The workflow computed lattice parameter c, mean nearest-neighbour distance, minimum optical phonon frequency and maximum zone-centre phonon frequency without LO shift for 10 crystals of space group I-42d that contain arsenic. It used PET-OMat-S as the method and UPET as the program. The results are collected in the following table.

| crystal | c (Å) | mean nearest-neighbour distance (Å) | min. optical phonon at Γ (cm⁻¹) | max. phonon at Γ, no LO shift (cm⁻¹) |
|---|---|---|---|---|
| In2AsP | 12.1358 | 2.6099 | 58.09 | 300.2 |
| CdGeAs2 | 11.4616 | 2.5362 | 39.38 | 246.5 |
| ZnSiAs2 | 11.0733 | 2.4153 | 80.27 | 382.0 |
| CdSiAs2 | 11.0992 | 2.4661 | 46.75 | 368.1 |
| MgHfAs2 | 12.0303 | 2.6115 | 64.46 | 240.6 |
| ZnGeAs2 | 11.3879 | 2.4821 | 70.38 | 258.2 |
| MgSiAs2 | 10.8857 | 2.4488 | 76.55 | 376.7 |
| MgSnAs2 | 12.0917 | 2.6480 | 61.29 | 273.1 |
| ZnSnAs2 | 11.9631 | 2.5396 | 56.66 | 224.5 |
| CdSnAs2 | 12.1822 | 2.6720 | 32.43 | 210.6 |

Of all crystals in the table, CdSnAs2 has the largest lattice parameter c, with 12.1822 Å. MgSiAs2 has the smallest, with 10.8857 Å. Sorting by lattice parameter c gives a rough picture of the mean nearest-neighbour distance. Crystals with a larger lattice parameter c mostly also have a larger mean nearest-neighbour distance. Compare In2AsP with MgHfAs2. The lattice parameter c is 12.1358 Å for In2AsP and 12.0303 Å for MgHfAs2, so it is larger for In2AsP. The mean nearest-neighbour distance is 2.6099 Å for In2AsP and 2.6115 Å for MgHfAs2, which is smaller for In2AsP. Averaged over the 3 crystals that contain silicon, the lattice parameter c is 11.0194 Å. Averaged over the others, it is 11.8932 Å.